Crystals of three elements and their band gaps

For 7 crystals of three elements I have computed the band gaps with rev-vdW-DF2, using Quantum ESPRESSO. The results are collected in the table below. Before these calculations, I relaxed the structures with a different method, r2SCAN. The mean atomic mass in the table is not a result of the calculations. It follows directly from the chemical formula.

```
crystal   structure  mean atomic mass (u)  band gap (eV)
Si2GeN4      P2_1/m                    26            3.7
Mg2TeS           Cm                    52            2.5
Zn2SeS           Cm                    60            1.5
Zn2CdTe3     C222_1                   104            0.8
V2WP3         P-62c                    63            0.0
Ti2AlRu3     P4/mmm                    71            0.0
Zr3HfN4        C2/m                    64            0.0
```

By and large, band gap and mean atomic mass run against each other in this table. I note an exception in Zn2CdTe3 and V2WP3. Although Zn2CdTe3 has a larger band gap (0.8 eV) than V2WP3 (0.0 eV), its mean atomic mass of 104 u is higher than the 63 u found for V2WP3.